## Table of minimum direct gap, mean nearest-neighbour distance, surface energy and ionisation energy for films that contain oxygen

This step of the workflow collects the minimum direct gap, mean nearest-neighbour distance, surface energy and ionisation energy of 8 films that contain oxygen, each calculated with RPBE using SIESTA.

| crystal | crystal structure | film | minimum direct gap (eV) | mean nearest-neighbour distance (Å) | surface energy (J/m²) | ionisation energy (eV) |
|---|---|---|---|---|---|---|
| GeO2(0001) | P3_221 | 5.8 Å | 1.839 | 1.75 | 1.36 | 8.0 |
| In2O3(10-11) | R-3c | 9.2 Å | 0.743 | 2.12 | 1.21 | 6.3 |
| ZrSiO4(110) | I4_1/amd | 4.7 Å | 3.862 | 1.75 | 1.03 | 7.5 |
| ZnP2O6(001) | C2/c | 7.1 Å | 1.954 | 1.60 | 0.99 | 6.4 |
| SiO2(100) | rutile | 4.2 Å | 4.494 | 1.72 | 0.86 | 8.8 |
| SiGeO4(110) | I4_1md | 4.3 Å | 2.757 | 1.77 | 0.57 | 8.4 |
| Ta2O5(010) | Cmmm | 13.1 Å | 1.933 | 1.95 | 0.48 | 5.3 |
| TiO2(100) | P4_2/mnm | 9.2 Å | 2.414 | 1.86 | 0.43 | 7.3 |

Across most of the table, the crystals with a larger minimum direct gap are also the ones with a higher ionisation energy. GeO2(0001) and ZnP2O6(001) are one counterexample. The minimum direct gap of ZnP2O6(001) (1.954 eV) is larger than that of GeO2(0001) (1.839 eV), but the ionisation energy of ZnP2O6(001) (6.4 eV) is lower than that of GeO2(0001) (8.0 eV). Of the crystals in the table, SiO2(100) has the largest minimum direct gap, at 4.494 eV, and In2O3(10-11) has the smallest, at 0.743 eV.